## Table of ionisation energy and minimum direct gap for films with (100) faces

The ionisation energy and minimum direct gap were calculated for 10 films with (100) faces. The method is optB86b-vdW. The program is VASP. The geometries used here were relaxed with another method, PBE.

```
crystal          crystal structure              film  ionisation energy (eV)  minimum direct gap (eV)
SiO2(100)                 P4_12_12             5.1 Å                   8.699                     5.60
ZrGeO4(100)                  I-4m2             7.7 Å                   6.845                     2.91
TiO2(100)                   rutile             9.3 Å                   7.862                     2.40
HfGeO4(100)                   Cmmm             6.6 Å                   8.242                     1.54
Bi2Se3(100)                   Pnma             5.8 Å                   5.668                     1.20
SiGe(100)                     Pmma   9.9 Å, H-capped                   4.682                     1.14
BiSbSe3(100)                  Pnma            17.4 Å                   5.470                     1.06
Si2Ge(100)                    C2/m  11.8 Å, H-capped                   4.715                     1.00
Nb2S5(100)                      C2            19.5 Å                   6.383                     0.74
Sc2GeTe3Se(100)               Imm2            14.5 Å                   4.910                     0.71
```

The minimum direct gap and the ionisation energy tend to rise together. A larger minimum direct gap mostly goes with a higher ionisation energy. Compare SiGe(100) and Nb2S5(100). SiGe(100) has a larger minimum direct gap, 1.14 eV against 0.74 eV. Yet its ionisation energy is lower, 4.682 eV against 6.383 eV. ZrGeO4(100) and HfGeO4(100) are another exception. ZrGeO4(100) has the larger minimum direct gap (2.91 eV against 1.54 eV), but its ionisation energy is lower: 6.845 eV against 8.242 eV. Among the crystals, 4 contain oxygen. On average, their minimum direct gap is 3.11 eV. The remaining crystals average 0.97 eV. The minimum direct gap is largest for SiO2(100) (5.60 eV) and smallest for Sc2GeTe3Se(100) (0.71 eV).